Crystals of three elements: volume per atom, density of states near the Fermi level and formation energy

For 11 crystals of three elements, the volume per atom, density of states near the Fermi level and formation energy were calculated with PBE, using VASP, and the results are collected in the table. Mean atomic masses were worked out from the formulas and do not depend on the method of calculation. It is usual for PBE to give slightly larger volumes than measurement, so the calculated densities are slightly low.

```
crystal           volume per atom (Å³)  DOS within 0.2 eV of the Fermi level (states/eV per atom)  formation energy (eV/atom)  mean atomic mass (u)
NaNbO2 (R-3m)                    11.22                                                       0.36                     -2.0587                  37.0
Zn2CuAg (P4/mmm)                 14.61                                                       0.25                     -0.0617                  75.5
CrMoC (P3m1)                     11.25                                                       0.67                     -0.0767                  53.3
InAg2Sn (P-6m2)                  22.16                                                       0.40                      0.0591                 112.3
V3IrO6 (R3m)                     21.02                                                       0.63                     -1.5647                  44.1
Co2PdSi6 (Immm)                  13.88                                                       0.27                     -0.3926                  43.6
ZrV2N3 (P-3m1)                    9.87                                                       0.74                     -1.1602                  39.2
CaLiY6 (P-6m2)                   32.23                                                       2.04                      0.1656                  72.6
ZrTiGe2 (P4/mmm)                 19.20                                                       0.30                     -0.5694                  71.1
GaAuS2 (P3m1)                    22.27                                                       0.16                     -0.2206                  82.7
LiGaTe2 (R-3m)                   25.08                                                       0.39                     -0.4413                  83.0
```

No crystal here exceeds CaLiY6 in formation energy, which reaches 0.1656 eV/atom, and none falls below NaNbO2, which comes to -2.0587 eV/atom. The formation energy and the mean atomic mass move mostly in the same direction: a higher formation energy usually goes with a higher mean atomic mass. CrMoC and LiGaTe2 go against this tendency: CrMoC has the higher formation energy (-0.0767 eV/atom against -0.4413 eV/atom), yet its mean atomic mass is lower, 53.3 u against 83.0 u.